# Table of surface energy and density of states near the Fermi level for films with (110) faces

The table lists surface energy and density of states near the Fermi level for 11 films with (110) faces, calculated with PBEsol in VASP 6.6.1.

```
crystal	crystal structure	film	surface energy (J/m²)	DOS within 0.2 eV of the Fermi level (states/eV per atom)
CdAg(110)	CsCl type	11.7 Å	0.9	0.370
CoNiSi2(110)	Pmc2_1	8.2 Å	2.0	0.417
AlPt(110)	P2_13	6.9 Å	2.0	0.460
In2Pt(110)	antifluorite	4.5 Å	1.0	0.489
MgGaNi2(110)	Heusler	6.2 Å	1.4	0.581
Ta2RuW(110)	P4/mmm	11.2 Å	3.1	0.757
TiTaCoRu(110)	P4mm	8.6 Å	2.4	0.840
YAuPb(110)	half-Heusler	7.1 Å	1.2	0.948
Sc2ZnPt(110)	Heusler	4.6 Å	1.3	1.109
Hf(110)	fcc	4.7 Å	1.9	1.423
Pd(110)	fcc	9.6 Å	2.0	2.283
```

Ta2RuW(110) has the highest surface energy in the table, 3.1 J/m², and CdAg(110) the lowest, 0.9 J/m². The density of states near the Fermi level and the surface energy do not follow each other in any clear way here.